Formation energies of crystals of space group Pmn2_1

We calculate the formation energies of 7 crystals of space group Pmn2_1 with PBE+D3(BJ) in GPAW 26.7.0, and the following table reports the results. We derive the mean atomic mass from the formula alone, not from the calculations.

| crystal | formation energy (eV/atom) | mean atomic mass (u) |
|---|---|---|
| WTe2 | −0.094 | 146 |
| NbAsO4 | −1.912 | 39 |
| WS2 | −0.781 | 83 |
| Sb4Se5S | −0.284 | 91 |
| WSe2 | −0.457 | 114 |
| W2SeS3 | −0.861 | 90 |
| VReTeS3 | −0.734 | 77 |

The mean atomic mass and the formation energy largely move together: where the mean atomic mass is higher, the formation energy is usually higher too. Compare W2SeS3 with VReTeS3. The mean atomic mass of W2SeS3 is higher (90 u against 77 u), while its formation energy is lower (−0.861 eV/atom against −0.734 eV/atom). We see a steady rise in the formation energy when a single element moves down its group: WS2 −0.781 eV/atom, WSe2 −0.457 eV/atom, WTe2 −0.094 eV/atom.